Calculations with PBEsol in VASP 6.6.1 supplied the cohesive energies shown here for 11 crystals with the zinc-blende structure. All crystal structures had been relaxed with AFQMC before these calculations. Mean atomic mass is not a calculated result but follows from the chemical formula.

| crystal | cohesive energy (eV/atom) | mean atomic mass (u) |
|---|---|---|
| SiC | 6.87 | 20.0 |
| AlN | 6.08 | 20.5 |
| GeC | 5.85 | 42.3 |
| SnC | 5.16 | 65.4 |
| SiGe | 4.53 | 50.4 |
| MgS | 3.95 | 28.2 |
| MgSe | 3.57 | 51.6 |
| InP | 3.53 | 72.9 |
| PbTe | 3.17 | 167.4 |
| ZnSe | 2.96 | 72.2 |
| CdSe | 2.67 | 95.7 |

Sorting by cohesive energy shows a tendency: the higher the cohesive energy, the lower the mean atomic mass, with some departures. SnC and MgS run against this tendency: SnC has the higher cohesive energy of the two (5.16 eV/atom against 3.95 eV/atom), yet its mean atomic mass is higher (65.4 u against 28.2 u).

Crystals that contain carbon, 3 in all, reach a mean cohesive energy of 5.96 eV/atom. The remaining ones come to 3.81 eV/atom. For SiC 6.87 eV/atom, GeC 5.85 eV/atom, SnC 5.16 eV/atom, where one element moves down its group, the cohesive energy goes down at every step. At 6.87 eV/atom, the cohesive energy of SiC is the highest listed. CdSe sits at the other end with 2.67 eV/atom.